The table lists the band gap and mean nearest-neighbour distance of 12 sheets that contain bismuth, calculated with PBEsol in the unnamed code.

\begin{tabular}{lrr}
\hline
crystal & band gap (eV) & mean nearest-neighbour distance (Å) \\
\hline
BiBrO & 2.4 & 2.6006 \\
Bi3SbBr4O4 & 1.8 & 2.5454 \\
InBiS3 & 1.4 & 2.6561 \\
InBiSe3 & 1.1 & 2.7810 \\
Bi2Sb2Te2SeS3 & 1.0 & 2.7713 \\
Bi2As2Te3Se3 & 0.9 & 2.7938 \\
GaBi2SbS6 & 0.9 & 2.5690 \\
Pb3BiSb5Te12 & 0.8 & 3.0639 \\
Bi2Sb4Te9 & 0.7 & 3.0112 \\
BiSbTe2Se & 0.7 & 2.9679 \\
VBiBr2N2 & 0.5 & 2.1927 \\
VBiSb2Br2 & 0.0 & 2.6482 \\
\hline
\end{tabular}

Pb3BiSb5Te12 has the largest mean nearest-neighbour distance in the table (3.0639 Å). The smallest belongs to VBiBr2N2 (2.1927 Å). Sorting the table by band gap leaves the mean nearest-neighbour distance without a clear pattern.